Numerical experiment: effective hole mass and effective electron mass of crystals of space group Pm

Recorded below are the effective hole mass and effective electron mass of 7 crystals of space group Pm. Every value was calculated with PBEsol using VASP.

```
crystal      hole mass (mₑ)  electron mass (mₑ)
Ta3VS10                1.53                 1.6
Cs3RbBa4I12            1.03                 1.0
Al2GaInSeS5            0.72                 0.4
AlInPBr                0.58                 0.3
Zn2Pb2TeSe3            0.64                 0.2
Al6Sb2As3P             0.23                 0.2
MgGaInSnN4             0.41                 0.1
```

No crystal in the table exceeds Ta3VS10 in effective electron mass (1.6 mₑ), and none falls below MgGaInSnN4 (0.1 mₑ). Sorting the table by effective hole mass shows the effective electron mass increasing for the most part. The tendency fails for Zn2Pb2TeSe3 relative to AlInPBr: the effective hole mass is larger for Zn2Pb2TeSe3 (0.64 mₑ, as against 0.58 mₑ), whereas the effective electron mass is smaller (0.2 mₑ, as against 0.3 mₑ). A mean effective electron mass of 0.3 mₑ is found for the 3 crystals that contain indium, and of 0.8 mₑ for the rest.